Calculations with PBEsol, run in SIESTA 5.4.2, provide the degree of spin polarisation near the Fermi level and density of the 7 elemental crystals below.

| crystal | structure | degree of spin polarisation (%) | density (g/cm³) |
|---|---|---|---|
| Rh | bcc | 30.05 | 12.20 |
| Co | hcp | 61.16 | 9.41 |
| Co | fcc | 73.33 | 9.36 |
| Ni | hcp | 82.85 | 9.34 |
| Ni | fcc | 78.96 | 9.34 |
| Mn | bcc | 43.64 | 8.75 |
| Fe | bcc | 47.52 | 8.53 |

The degree of spin polarisation near the Fermi level ranges from 30.05 % for Rh to 82.85 % for Ni (hcp). Knowing the degree of spin polarisation near the Fermi level of a crystal here says little about its density. Among the crystals that have the bcc structure, 3 in number, the degree of spin polarisation near the Fermi level averages 40.40 %. Among the rest it averages 74.07 %.